This table summarises the minimum direct gaps of 14 crystals of three elements. The values are not measured but were calculated with B3PW91 in PySCF 2.15.1. The crystal structures had been relaxed beforehand with r2SCAN. Unlike the other quantities, the mean atomic mass is not calculated but derived from the chemical formula.

```
crystal,mean atomic mass (u),minimum direct gap (eV)
Ge3SnTe4 (Pmmm),105.88,0.48
Cd4TeSe3 (P3m1),101.77,1.14
In2AsP (P3m1),83.88,1.00
Ga3InAs4 (Amm2),77.96,0.97
Sn2TeS3 (C2),76.87,2.76
Ru4Si3Ge (R3),70.15,1.21
SrSbH (R3m),70.13,2.63
La2SO2 (P-3m1),68.38,4.93
BaZrO3 (cubic perovskite),55.31,5.21
SrAsH (R3m),54.52,2.77
ScInN2 (Pmn2_1),46.95,2.92
B2SbP (P-4m2),43.59,1.78
B2AsP (P-4m2),31.88,2.57
TiGeO4 (F-43m),30.75,6.42
```

- Within this set, the largest minimum direct gap belongs to TiGeO4 (6.42 eV), while the smallest minimum direct gap is found for Ge3SnTe4 (0.48 eV).
- As a rule, though with some exceptions, the crystals with a higher mean atomic mass are those with a smaller minimum direct gap.
- One departure concerns La2SO2 and B2AsP. With a mean atomic mass of 68.38 u, La2SO2 exceeds B2AsP (31.88 u), while its minimum direct gap, at 4.93 eV, is larger than that of B2AsP, at 2.57 eV.